We calculated the formation energy, Young's modulus and transverse speed of sound of 8 crystals that contain hafnium with PET-OMat-S. The calculations were run in UPET. The results are in the table.

| crystal | formation energy (eV/atom) | Young's modulus (GPa) | transverse speed of sound (km/s) |
|---|---|---|---|
| Hf3V2CN4 (R-3m) | -1.365 | 344.9 | 3.53 |
| Hf5NbN6 (C2/m) | -1.688 | 328.0 | 3.15 |
| Hf2Ti2NbN5 (R3m) | -1.612 | 356.0 | 3.82 |
| Zr2Hf3C5 (C2/m) | -0.968 | 394.2 | 4.00 |
| HfTaSi3Ge (Cm) | -0.372 | 171.5 | 2.74 |
| HfBe12 (I4/mmm) | -0.177 | 287.7 | 5.64 |
| HfNbSi (Ima2) | -0.656 | 230.3 | 3.11 |
| HfNiPt2Si4 (Pm) | -0.506 | 95.7 | 1.87 |

The Young's modulus is highest for Zr2Hf3C5, at 394.2 GPa. It is lowest for HfNiPt2Si4, at 95.7 GPa. In most cases, a higher transverse speed of sound goes with a higher Young's modulus. There may be exceptions. An exception is HfBe12. Its transverse speed of sound is higher than that of Hf3V2CN4, at 5.64 km/s against 3.53 km/s. Its Young's modulus is lower, though, at 287.7 GPa against 344.9 GPa.